Volume per atom, formation energy and maximum zone-centre phonon frequency without LO shift of crystals of space group R3

The volume per atom, formation energy and maximum zone-centre phonon frequency without LO shift given below for 11 crystals of space group R3 were obtained from MACE-MPA-0 calculations performed with MACE.

| crystal | volume per atom (Å³) | formation energy (eV/atom) | max. phonon at Γ, no LO shift (cm⁻¹) |
|---|---|---|---|
| LaAl2Ga5O12 | 10.428 | −2.41 | 728.82 |
| Sc2AlGaO6 | 10.507 | −3.09 | 654.86 |
| Ti2GaCuO6 | 10.557 | −2.41 | 646.85 |
| TaNbCu2O6 | 11.475 | −2.05 | 771.74 |
| Hf2ZnCuO6 | 11.831 | −2.53 | 610.01 |
| Co3PdSi3Ge | 11.935 | −0.42 | 370.78 |
| NaRu2BiO6 | 12.062 | −1.24 | 550.71 |
| Nb2SnO6 | 14.391 | −2.44 | 888.86 |
| Al4Pt3Rh | 14.489 | −1.05 | 320.00 |
| Ti2GaCuS6 | 18.191 | −0.87 | 340.69 |
| Ti2GaCuSe6 | 21.100 | −0.71 | 214.57 |

The formation energy ranges from −3.09 eV/atom for Sc2AlGaO6 to −0.42 eV/atom for Co3PdSi3Ge. As a rule, though not in every case, the maximum zone-centre phonon frequency without LO shift is lower for crystals whose formation energy is higher. TaNbCu2O6 and Hf2ZnCuO6 depart from this trend: TaNbCu2O6 has the higher formation energy (−2.05 eV/atom against −2.53 eV/atom), yet its maximum zone-centre phonon frequency without LO shift is higher (771.74 cm⁻¹ against 610.01 cm⁻¹). Taking the 7 entries that contain oxygen separately, we obtain a mean formation energy of −2.31 eV/atom, against −0.76 eV/atom for the rest of the table.